For 11 films with (010) faces that contain nitrogen we tabulate the density of states near the Fermi level, surface energy and work function. These are computed results, obtained with PBE using CP2K.

| crystal | crystal structure | film | DOS within 0.2 eV of the Fermi level (states/eV per atom) | surface energy (J/m²) | work function (eV) |
|---|---|---|---|---|---|
| Nb2CN(010) | C2/m | 7.9 Å | 0.459 | 2.62 | 3.734 |
| TaW2CN2(010) | Amm2 | 17.6 Å | 0.318 | 2.42 | 4.594 |
| Ni3RuN(010) | C2/m | 11.8 Å | 1.007 | 2.25 | 4.884 |
| ZrHfTiN3(010) | Imm2 | 4.5 Å | 0.556 | 1.42 | 2.468 |
| Hf4CN3(010) | C2/m | 4.8 Å | 0.526 | 3.19 | 3.534 |
| ZrTiW2N2(010) | Amm2 | 3.5 Å | 1.039 | 2.50 | 4.456 |
| Ta2VCN2(010) | Amm2 | 13.6 Å | 0.585 | 3.31 | 4.303 |
| TaNbCN(010) | Cm | 9.0 Å | 0.566 | 2.76 | 4.215 |
| TaNbN2(010) | Pmc2_1 | 5.7 Å | 0.412 | 1.61 | 4.651 |
| Ta2NbCN2(010) | Amm2 | 4.6 Å | 1.015 | 3.25 | 4.481 |
| ZrHfN(010) | Cmmm | 3.8 Å | 0.889 | 2.05 | 3.497 |

Sorting the crystals by density of states near the Fermi level does not bring any clear order to the work function. With densities of states near the Fermi level of 0.556 states/eV per atom and 0.566 states/eV per atom, ZrHfTiN3(010) and TaNbCN(010) are close in this respect, yet the work function is 2.468 eV for the one and 4.215 eV for the other.